# Ionisation energy and minimum direct gap across films that contain antimony, calculated values

The table below lists the ionisation energy and minimum direct gap of 10 films that contain antimony, which I calculated with PBE+D3(BJ) in Quantum ESPRESSO 7.5. The geometries come from an earlier relaxation with PBEsol.

| crystal | crystal structure | film | ionisation energy (eV) | minimum direct gap (eV) |
|---|---|---|---|---|
| In2SbAs(110) | – | 9 Å, Sb at the surface | 4.4 | 0.6 |
| InSb(110) | zinc blende | 13.9 Å | 4.5 | 0.6 |
| Ca2SbBr(11-20) | P-6m2 | 5.3 Å | 4.2 | 1.5 |
| GaInSbN(11-20) | P3m1 | 7.7 Å | 4.5 | 0.4 |
| Zn3SbP5(001) | – | 14 Å, Sb at the surface | 4.4 | 1.8 |
| AlIn2Sb2As(11-20) | P3m1 | 11.1 Å | 4.8 | 0.8 |
| AlGaSbAs(11-20) | R3m | 8.3 Å | 4.9 | 1.1 |
| SrCaSbI(110) | P4/mmm | 13.2 Å | 3.5 | 0.4 |
| CaMg2Sb2(0001) | P-3m1 | 14.9 Å | 3.9 | 1.7 |
| GaAlSb2(11-20) | P3m1 | 8.7 Å | 4.9 | 1.3 |

Averaged over the 4 crystals that contain indium, the minimum direct gap is 0.6 eV, against 1.3 eV for the rest. Ionisation energy and minimum direct gap do not appear to be related in any obvious way here.